Below we give the band gaps for 8 crystals with the zinc-blende structure, as calculated with PBEsol in Elk 10.4.9. The geometries stem from an earlier relaxation at the r2SCAN level. Unlike the other columns, the mean atomic mass is not a calculated result. It follows from the formula alone.

```
crystal  band gap (eV)  mean atomic mass (u)
InSb              0.00                 118.3
GaSb              0.00                  95.7
AlSb              1.16                  74.4
YS                0.00                  60.5
ZnS               2.01                  48.7
BeS               2.95                  20.5
BeO               6.70                  12.5
BN                4.29                  12.4
```

Averaged over the 3 crystals that contain antimony, the band gap is 0.39 eV. The other crystals give a mean of 3.19 eV. A higher mean atomic mass mostly goes with a smaller band gap in this set. Compared with YS, AlSb has a higher mean atomic mass (74.4 u against 60.5 u), yet a larger band gap (1.16 eV against 0.00 eV), contrary to the trend. The band gaps here follow PBEsol, which usually gives smaller values than measurement.